## Table of maximum atomic spin moment and formation energy for crystals that contain hafnium

Calculated values, PBE in Quantum ESPRESSO: maximum atomic spin moment and formation energy for 6 crystals that contain hafnium, one row per crystal. The mean atomic mass is not a result of the calculations. It follows from the formula.

```
crystal         structure  mean atomic mass (u)  max. spin moment of an atom (μB)  formation energy (eV/atom)
YHfFe2Co2            Imm2                 82.83                             2.113                     -0.1990
Hf4Cr2CN            P-3m1                105.50                             2.503                     -0.4346
HfCoSi       half-Heusler                 88.50                             0.449                     -0.5493
HfCo3P2            P6/mmm                 69.54                             0.277                     -0.6931
Hf2CoNi3Si4         P-4m2                 70.43                             0.478                     -0.7359
HfVO4                P2_1                 48.90                             0.785                     -2.8573
```

Of all rows, YHfFe2Co2 shows the highest formation energy, at -0.1990 eV/atom. The lowest formation energy belongs to HfVO4, at -2.8573 eV/atom. Crystals with a higher mean atomic mass mostly have a higher formation energy as well, though not in every case. I note Hf4Cr2CN as an exception. Against YHfFe2Co2, it has the higher mean atomic mass (105.50 u against 82.83 u), while its formation energy is lower (-0.4346 eV/atom against -0.1990 eV/atom).